We computed net spin moment per atom, mean nearest-neighbour distance and density of states near the Fermi level with PBEsol in VASP for 10 films with (11-20) faces, and the table gives the results.

```
crystal,crystal structure,film,net moment per atom (μB),mean nearest-neighbour distance (Å),DOS within 0.2 eV of the Fermi level (states/eV per atom)
NiPd(11-20),WC type,8.0 Å,0.547,2.4393,1.6
Ni3Cu2Ru(11-20),–,"7 Å, Ru at the surface",0.618,2.4416,1.3
CoPd(11-20),–,"8 Å, Pd at the surface",1.125,2.4193,1.2
FeMo2(11-20),CdI2 type,8.7 Å,0.798,2.5756,0.9
ZnCo(11-20),WC type,7.7 Å,0.678,2.3754,0.9
Al2CoCu3(11-20),R-3m,3.9 Å,0.206,2.4029,0.8
VC(11-20),WC type,9.8 Å,0.092,2.0120,0.7
V2Te2S(11-20),P-6m2,5.6 Å,0.035,2.3755,0.6
CaMn2P2(11-20),P-3m1,7.5 Å,0.828,2.3464,0.6
CrB2(11-20),P6/mmm,5.9 Å,0.116,1.8626,0.4
```

The density of states near the Fermi level and the mean nearest-neighbour distance move in the same direction for most of these crystals, with a higher density of states near the Fermi level generally meaning a larger mean nearest-neighbour distance. Look at NiPd(11-20) and FeMo2(11-20) to see that the rule is not strict: NiPd(11-20) has a higher density of states near the Fermi level (1.6 states/eV per atom against 0.9 states/eV per atom), but a smaller mean nearest-neighbour distance (2.4393 Å against 2.5756 Å).